## Computed values for point defects in crystals that contain selenium: change in volume per atom and distance to the site's neighbours

For 14 point defects in crystals that contain selenium, we collect here the change in volume per atom and distance to the site's neighbours as calculated with PBEsol using VASP 6.6.1.

| crystal | crystal structure | defect | change in volume (%) | mean distance to neighbours (Å) |
|---|---|---|---|---|
| Cu2SeBr | R3m | 14.3% Cl | −1.001 | 2.356 |
| GaAgSe2 | I-42d | Ge-doped, cell of 32 atoms | 0.980 | 2.523 |
| TlBiSeS | R3m | Pb-doped, cell of 28 atoms | −0.459 | 3.053 |
| Se | C2 | 4.17% Bi, +2% biaxial strain in the (11-20) plane | 0.651 | 2.761 |
| Pb3TeSe2 | P-3m1 | Bi-doped, −1.5% biaxial strain in the (0001) plane, cell of 24 atoms | −0.062 | 3.156 |
| SnPb4TeSe4 | R3m | 8.33% Br | 1.016 | 3.219 |
| Cd3Hg3Se4S2 | P3m1 | Cl-doped, cell of 36 atoms | 0.901 | 2.872 |
| ZnCd2Te2Se | Imm2 | Cu-doped, cell of 30 atoms | −1.010 | 2.504 |
| Cr4AlCuSe8 | F-43m | 6.25% I | 1.649 | 2.674 |
| Li2Mg3As2Se | P4/mmm | 16.7% Sb | 3.670 | 2.817 |
| HgAl2Se4 | C2 | 25% Sn, +3% biaxial strain in the (110) plane | 2.409 | 2.696 |
| Cd2SeS | P3m1 | 16.7% Ag | −1.993 | 2.563 |
| Ni3Pb2Se2 | R-3m | 25% Ga | −4.324 | 2.809 |
| PbSe | rock salt | In-doped, cell of 32 atoms | −0.799 | 2.983 |

The largest distance to the site's neighbours in the table belongs to SnPb4TeSe4 with 8.33% Br (3.219 Å), and the smallest to Cu2SeBr with 14.3% Cl (2.356 Å). No obvious connection between the distance to the site's neighbours and the change in volume per atom emerges from these values.